### Table of formation energy and mean nearest-neighbour distance for crystals of space group F222

8 crystals of space group F222 were calculated with SevenNet-l3i5 in SevenNet 0.13.0. The table gives their formation energy and mean nearest-neighbour distance.

| crystal | formation energy (eV/atom) | mean nearest-neighbour distance (Å) |
|---|---|---|
| Cd2NiAuPb2 | -0.01 | 2.8897 |
| Al4WMo | -0.19 | 2.6556 |
| TiAl4Mo | -0.36 | 2.6720 |
| TiTaSi2Ge2 | -0.42 | 2.6059 |
| TiSiGe | -0.49 | 2.5868 |
| TiMoSi4 | -0.54 | 2.5341 |
| Ag4SeSO8 | -0.65 | 1.8142 |
| K4NbVAg2S8 | -1.00 | 2.5593 |

The mean nearest-neighbour distance is largest for Cd2NiAuPb2 at 2.8897 Å and smallest for Ag4SeSO8 at 1.8142 Å. The mean nearest-neighbour distance and the formation energy tend to increase together across the table. The trend breaks for TiAl4Mo and Al4WMo. Although the mean nearest-neighbour distance of TiAl4Mo is larger, at 2.6720 Å against 2.6556 Å, its formation energy of -0.36 eV/atom is lower than the -0.19 eV/atom of Al4WMo. The mean nearest-neighbour distance barely differs between TiMoSi4 (2.5341 Å) and K4NbVAg2S8 (2.5593 Å). The formation energy does: -0.54 eV/atom against -1.00 eV/atom.